Mean nearest-neighbour distance and band gap for films that contain phosphorus

Listed here are 12 films that contain phosphorus with their mean nearest-neighbour distance and band gap. I obtained every value from PBE calculations run in VASP.

```
crystal            crystal structure                     film  mean nearest-neighbour distance (Å)  band gap (eV)
In5Bi3P2(100)                      –   12 Å, P at the surface                               2.8437          0.000
NbMnP(010)                      Pnma                    5.4 Å                               2.4134          0.000
Ir4Ru2P3(111)                      –  10 Å, Ru at the surface                               2.4019          0.000
AlGaInP3(010)                   Imm2                    6.0 Å                               2.4099          0.491
Ga2In3As4P(11-20)                R3m                    6.3 Å                               2.5254          0.523
Al2SbP(010)                       Cm                   10.4 Å                               2.4407          0.753
Ga3As2P(010)                    Imm2                   12.0 Å                               2.4131          1.048
Al2AsP(11-20)                   P3m1                    6.0 Å                               2.3748          1.099
GaCuPCl(11-20)                   R3m                    5.8 Å                               2.2631          1.223
AlGa3AsP3(010)                    Cm                    7.9 Å                               2.3698          1.275
AlGa2P3(11-20)                  P3m1                    7.8 Å                               2.3535          1.337
AlP(110)                 zinc blende                    3.9 Å                               2.2999          2.295
```

As a rule, a larger band gap goes with a smaller mean nearest-neighbour distance here, with some exceptions. Al2SbP(010) and Ir4Ru2P3(111) go against this: Al2SbP(010) has the larger band gap of the two (0.753 eV against 0.000 eV), yet its mean nearest-neighbour distance is larger (2.4407 Å against 2.4019 Å). At the top end of mean nearest-neighbour distance is In5Bi3P2(100) with 2.8437 Å. At the bottom end is GaCuPCl(11-20) with 2.2631 Å.